Table of band gap, electron affinity and ionisation energy for films that contain oxygen

Below are the band gap, electron affinity and ionisation energy of 6 films that contain oxygen. Each value was computed with vdW-DF-C09 in SIESTA. All calculations used structures previously relaxed with HSE06.

| crystal | crystal structure | film | band gap (eV) | electron affinity (eV) | ionisation energy (eV) |
|---|---|---|---|---|---|
| TiO2(110) | Pbcn | 3.5 Å | 3.24 | 4.281 | 7.52 |
| ZnGeO3(100) | Pnma | 5.1 Å | 1.54 | 4.649 | 6.19 |
| CaWO4(101) | I4_1/a | 14.2 Å | 4.30 | 1.688 | 5.98 |
| La2MgHfO6(11-20) | R-3 | 11.4 Å | 3.91 | 1.841 | 5.75 |
| Ca2PtO4(100) | Pbam | 14.3 Å | 0.59 | 3.389 | 3.98 |
| Ba4P2O(110) | Cmce | 6.5 Å | 1.21 | 0.523 | 1.73 |

The electron affinity ranges from 0.523 eV for Ba4P2O(110) to 4.649 eV for ZnGeO3(100). In most of the table, where the electron affinity is larger, the ionisation energy is higher as well. The tendency does not hold for Ca2PtO4(100) and CaWO4(101). The electron affinity of Ca2PtO4(100), 3.389 eV, is larger than that of CaWO4(101), 1.688 eV, but its ionisation energy, 3.98 eV, is lower than the 5.98 eV of CaWO4(101).